Calculations with LDA, carried out in SIESTA 5.4.2, provided the Fermi velocity and volume per atom of the 8 crystals of space group P4/mmm given in the table.

| crystal | mean Fermi velocity (×10⁵ m/s) | volume per atom (Å³) |
|---|---|---|
| AgSbSe2 | 4.390 | 22.68 |
| Ti3In | 1.979 | 17.12 |
| TaW2Mo | 8.168 | 15.73 |
| Zr2PC | 7.086 | 15.20 |
| Pt3Ru | 3.705 | 14.32 |
| NbV3 | 3.583 | 13.86 |
| LiZn | 11.043 | 12.78 |
| Co2NiSn | 1.516 | 12.02 |

With 22.68 Å³, AgSbSe2 has the largest volume per atom of all crystals in the table, whereas the volume per atom of Co2NiSn is smallest, at 12.02 Å³. Within this set, the Fermi velocities and volumes per atom show no evident correlation.